### Tin interstitials: maximum gap near the Fermi level and defect formation energy

This screening covers 6 tin interstitials. For each crystal, the maximum gap near the Fermi level and defect formation energy were computed at the r2SCAN level using the unnamed plane-wave code.

```
crystal     crystal structure                             defect  max. gap near the Fermi level (eV)  defect formation energy (eV)
Si3Ge2SnN8                 Pm  Sn interstitial, cell of 43 atoms                               2.024                           4.3
Si3GeSn2N8                 Pm  Sn interstitial, cell of 29 atoms                               1.183                           3.7
Cd6SnO8                 Fm-3m  Sn interstitial, cell of 31 atoms                               0.802                           2.1
SnO2                 P4_2/nmc  Sn interstitial, cell of 25 atoms                               0.789                          10.1
MgSnO2                 P2_1/m  Sn interstitial, cell of 33 atoms                               0.598                           2.8
SnC                    P6_3mc  Sn interstitial, cell of 37 atoms                               0.577                           8.2
```

Knowing the defect formation energy of a crystal in this table does not help predict its maximum gap near the Fermi level. 3 crystals in the table contain oxygen. Their mean maximum gap near the Fermi level is 0.730 eV. The remaining crystals average 1.261 eV.

Only neutral defects are included. Their energies assume that atoms are exchanged with the pure elements.